The following table covers 9 crystals of three elements. It shows their calculated volume per atom and density, obtained with PET-OMat-S+D3(BJ) in UPET 0.3.1. The mean atomic mass follows from the formula alone. No calculation of the crystal is needed for it.

| crystal | structure | volume per atom (Å³) | mean atomic mass (u) | density (g/cm³) |
|---|---|---|---|---|
| NaMgF3 | Pnma | 11.4 | 21 | 3.042 |
| NbPO5 | Pnma | 15.0 | 29 | 3.223 |
| ScGaO3 | C2/m | 11.9 | 33 | 4.523 |
| Ga3InSe4 | Pm | 25.6 | 80 | 5.182 |
| HfTi3O8 | C2/m | 11.0 | 38 | 5.664 |
| Mg2Hg3Te5 | Imm2 | 34.2 | 129 | 6.253 |
| Y3InN4 | Cmmm | 14.0 | 55 | 6.479 |
| WTeSe | Pm | 22.5 | 130 | 9.601 |
| Ir2Pb2O7 | Fd-3m | 12.6 | 83 | 10.912 |

The density and the mean atomic mass tend to move together. A crystal with a higher density usually has a higher mean atomic mass as well. Not every pair fits. Compare HfTi3O8 (density 5.664 g/cm³, mean atomic mass 38 u) with Ga3InSe4 (density 5.182 g/cm³, mean atomic mass 80 u). The density is higher for HfTi3O8, and yet the mean atomic mass is lower.

Why is Ga3InSe4 less dense than HfTi3O8 when its atoms are heavier? Its atoms take up more room, with 25.6 Å³ against 11.0 Å³. Density equals mean atomic mass divided by volume per atom, and here the volume wins. Of all the crystals here, Ir2Pb2O7 has the highest density, with 10.912 g/cm³. The lowest density is found for NaMgF3, with 3.042 g/cm³.